## The estimated Vickers hardness and volume per atom of crystals of space group P-43m

The table below lists the estimated Vickers hardness and volume per atom of 11 crystals of space group P-43m, all calculated with PBEsol in GPAW.

```
crystal	estimated Vickers hardness (GPa)	volume per atom (Å³)
Al4Sb3As	4.69	27.48
Ge5Sn3	5.09	27.09
Ga3InAs4	5.34	24.21
SiGe4Sn3	5.38	26.54
Al4SbAs3	5.45	24.42
Si3Ge5	8.20	21.81
AlIn3N4	9.77	14.04
Si7C	10.53	17.24
Al3InN4	14.39	11.62
Si3SnC4	22.19	11.59
SiC7	51.55	6.82
```

In these crystals, a larger volume per atom generally goes along with a lower estimated Vickers hardness. Comparing SiGe4Sn3 with Ga3InAs4 shows a departure from the tendency: SiGe4Sn3 has the larger volume per atom (26.54 Å³ versus 24.21 Å³) but the higher estimated Vickers hardness (5.38 GPa versus 5.34 GPa). The two ends of the range in volume per atom are marked by Al4Sb3As, with 27.48 Å³, and by SiC7, with 6.82 Å³. The 3 crystals that contain carbon have a mean volume per atom of 11.88 Å³, while the mean for the remaining crystals is 22.15 Å³.